The table lists the volume per atom and formation energy of 13 crystals of four elements, calculated with rSCAN in GPAW. The mean atomic mass needed no calculation beyond the formula.

\begin{tabular}{lrrr}
\hline
crystal & volume per atom (Å³) & formation energy (eV/atom) & mean atomic mass (u) \\
\hline
ScCuTeS (Pmm2) & 21.7 & -1.110 & 67 \\
Ga6SbAs2P3 (P3m1) & 22.6 & -0.398 & 65 \\
AlInCu2O4 (P-3m1) & 11.8 & -1.690 & 42 \\
Li2CuHgSb2 (P3m1) & 20.9 & -0.319 & 87 \\
AlIn2SbAs2 (P3m1) & 28.6 & -0.334 & 88 \\
CuBSeS (P-4) & 15.4 & -0.310 & 46 \\
TiAlWMo (P4mm) & 15.7 & -0.221 & 89 \\
ZnGa2SiAs4 (I-42m) & 22.2 & -0.370 & 67 \\
InBPN (P3m1) & 13.8 & -0.243 & 43 \\
AlGaSbAs (P3m1) & 26.1 & -0.336 & 73 \\
Li6AsClO5 (F-43m) & 11.5 & -2.007 & 18 \\
CuBSeS (I2\_12\_12\_1) & 15.4 & -0.313 & 46 \\
AlGaCu2O4 (P-3m1) & 10.5 & -1.885 & 36 \\
\hline
\end{tabular}

- Of all entries, the volume per atom was largest for AlIn2SbAs2 (28.6 Å³) and smallest for AlGaCu2O4 (10.5 Å³).
- As a tendency, crystals with a higher mean atomic mass also showed a larger volume per atom.
- TiAlWMo and Ga6SbAs2P3 went against this. TiAlWMo had the higher mean atomic mass, 89 u against 65 u, but its volume per atom, 15.7 Å³, was smaller than the 22.6 Å³ of Ga6SbAs2P3.
- A further exception appeared when Li2CuHgSb2 was compared with ZnGa2SiAs4. Despite the higher mean atomic mass of Li2CuHgSb2 (87 u, against 67 u for ZnGa2SiAs4), the volume per atom of Li2CuHgSb2 came out smaller: 20.9 Å³ for Li2CuHgSb2 and 22.2 Å³ for ZnGa2SiAs4.
- A close match in mean atomic mass between Li2CuHgSb2 and AlIn2SbAs2, 87 u and 88 u, did not carry over to the volume per atom, which was 20.9 Å³ and 28.6 Å³.

These results did not establish that all the crystals can be made, and some of them exist only on paper.